## Table of density, volume per atom, minimum optical phonon frequency and maximum zone-centre phonon frequency without LO shift for crystals that contain silicon

The table below lists the density, volume per atom, minimum optical phonon frequency and maximum zone-centre phonon frequency without LO shift of 9 crystals that contain silicon. All values were calculated with PBEsol in VASP 6.6.1.

```
crystal	structure	density (g/cm³)	volume per atom (Å³)	min. optical phonon at Γ (cm⁻¹)	max. phonon at Γ, no LO shift (cm⁻¹)
SiO2	Fddd	2.400	13.857	-31	1242.3
Si7PbC8	P3m1	4.634	11.195	61	930.9
Si7C	Pmm2	2.524	17.153	122	697.7
NbNiRuSi2	I-4m2	7.515	13.649	119	559.4
CdAg2SiS4	I-42m	4.661	21.576	37	497.6
CoIrSi2	P2_1	10.635	11.996	115	423.0
HfTiSi4	P2/c	6.329	14.810	96	408.4
NbPdSi	Pnma	8.499	14.811	108	397.2
ZrSiGe2	Pmm2	5.621	19.540	-82	350.6
```

- In most cases, a higher maximum zone-centre phonon frequency without LO shift goes together with a lower density.
- A comparison of CoIrSi2 with ZrSiGe2 runs against this tendency: CoIrSi2 has a higher maximum zone-centre phonon frequency without LO shift (423.0 cm⁻¹ against 350.6 cm⁻¹), and yet its density, 10.635 g/cm³, is higher than the 5.621 g/cm³ of ZrSiGe2.
- The highest density in the table belongs to CoIrSi2, with 10.635 g/cm³, and the lowest density to SiO2, with 2.400 g/cm³.

The frequencies below zero in the table are imaginary frequencies, written with a minus sign by convention. They tell us that the structure is not stable in the form in which it was computed.